## The calculated formation energy, density and band gap of a set of crystals of space group P3m1 that contain nitrogen

Using r2SCAN+SOC in the unnamed plane-wave code, we calculated the formation energy, density and band gap of 8 crystals of space group P3m1 that contain nitrogen, and the results are collected in the table below. Unlike the other columns, the mean atomic mass was not calculated but simply read off the chemical formula.

\begin{tabular}{lrrrr}
\hline
crystal & formation energy (eV/atom) & mean atomic mass (u) & density (g/cm³) & band gap (eV) \\
\hline
ZrHfTaN3 & -1.599 & 82 & 11.96 & 0.00 \\
Ta2Nb2CN & -0.811 & 96 & 11.57 & 0.00 \\
WMo7N8 & -0.480 & 60 & 9.99 & 0.00 \\
Ga3AlN4 & -0.893 & 37 & 5.45 & 2.80 \\
ScIn2BN4 & -0.394 & 43 & 5.40 & 0.95 \\
ScGa2BN4 & -0.737 & 31 & 4.82 & 2.48 \\
Ti3VAl2N2 & -1.189 & 35 & 4.54 & 0.00 \\
ScAl2BN4 & -1.225 & 21 & 3.34 & 2.75 \\
\hline
\end{tabular}

The series ScAl2BN4 2.75 eV, ScGa2BN4 2.48 eV, ScIn2BN4 0.95 eV shows the band gap decreasing steadily as one element is swapped for the next one down its group. Where the band gap is larger, the mean atomic mass is usually lower.

One pair that breaks the pattern is Ga3AlN4 and ScGa2BN4. Although Ga3AlN4 has a larger band gap (2.80 eV, compared with 2.48 eV for ScGa2BN4), its mean atomic mass is higher (37 u, compared with 31 u). A mean band gap of 2.06 eV for the 3 crystals that contain boron compares with 0.56 eV for all the others.

It is worth remembering that such calculations say nothing about whether every one of these crystals can be synthesised. Some are known only as predictions.